# Crystals of space group C2/m that contain oxygen: mean nearest-neighbour distance and band gap

Calculated values (PBEsol, VASP) of the mean nearest-neighbour distance and band gap are tabulated for 9 crystals of space group C2/m that contain oxygen. The mean atomic mass is not a calculated result. It follows from the formula. Calculations like these leave open whether all of the crystals can be made, and some of them exist only on paper.

| crystal | mean atomic mass (u) | mean nearest-neighbour distance (Å) | band gap (eV) |
|---|---|---|---|
| MnCuO2 | 37.6 | 1.85 | 0.000 |
| Ca2HfRuO6 | 45.6 | 2.06 | 0.000 |
| Nb3VO8 | 38.1 | 2.00 | 0.000 |
| Ca2VPtO6 | 42.2 | 2.03 | 0.000 |
| La2AlFeO6 | 45.7 | 2.01 | 0.377 |
| NaAuO2 | 63.0 | 2.11 | 1.169 |
| NaLi2Rh3O6 | 36.8 | 2.08 | 1.257 |
| Zr3SnO8 | 43.4 | 2.08 | 2.513 |
| Hf3SnO8 | 65.2 | 2.07 | 2.686 |

The mean nearest-neighbour distance of Ca2HfRuO6 (2.06 Å) is close to that of Hf3SnO8 (2.07 Å). Their band gaps, 0.000 eV and 2.686 eV, differ clearly. As a rule, the band gap rises with the mean nearest-neighbour distance in this table.

NaAuO2 and Hf3SnO8 run against this. NaAuO2 has the larger mean nearest-neighbour distance (2.11 Å against 2.07 Å), but its band gap, 1.169 eV, is smaller than the 2.686 eV of Hf3SnO8. An exception is also observed between Ca2HfRuO6 and La2AlFeO6. With mean nearest-neighbour distance values of 2.06 Å and 2.01 Å, the larger mean nearest-neighbour distance belongs to Ca2HfRuO6. However, the band gap of Ca2HfRuO6 (0.000 eV) is smaller than that of La2AlFeO6 (0.377 eV).